Calculated band gap and mean nearest-neighbour distance of single layers

Listed below are 15 single layers with their band gap and mean nearest-neighbour distance, all calculated with vdW-DF-cx using SIESTA 5.4.2.

```
crystal     band gap (eV)  mean nearest-neighbour distance (Å)
ZrHfSe10            0.000                                2.591
Al2CuS4             0.000                                2.276
Mg2FeO6             0.000                                1.887
ReTeS               0.000                                2.524
Sb                  0.000                                2.862
AgSiF6              0.000                                1.777
GeSb2Te3Se          0.714                                2.944
YBi2SbS6            1.128                                2.702
ScSbTe2Se           1.206                                2.864
GePb3Se4            1.315                                2.762
InSe                1.704                                2.675
MoS2                1.798                                2.411
GaN                 2.332                                1.855
AlN                 3.079                                1.813
BN                  4.548                                1.458
```

Sorting by the mean nearest-neighbour distance gives no clear order in the band gap. The mean band gap is 3.320 eV for the 3 crystals that contain nitrogen and 0.655 eV for the others.